This table holds calculated values, not measured ones: the minimum direct gaps of 10 crystals of space group P-4m2, obtained with PBEsol in SIESTA 5.4.2. For the structures themselves I relied on a prior relaxation with PBE. The mean atomic mass is not a result of the calculations. It follows from the formula.

| crystal | mean atomic mass (u) | minimum direct gap (eV) |
|---|---|---|
| HfTiS4 | 59.1 | 0.3 |
| LuNbO4 | 55.3 | 1.9 |
| YNbO4 | 41.0 | 2.0 |
| LaNbO4 | 49.3 | 2.0 |
| ScNbO4 | 33.6 | 2.0 |
| NbAlO4 | 30.6 | 2.1 |
| Zr3TiO8 | 37.5 | 2.3 |
| HfTiO4 | 48.4 | 2.4 |
| LuTaO4 | 70.0 | 2.6 |
| YTaO4 | 55.6 | 2.7 |

There is no clear tendency linking the minimum direct gaps and the mean atomic masses of these crystals.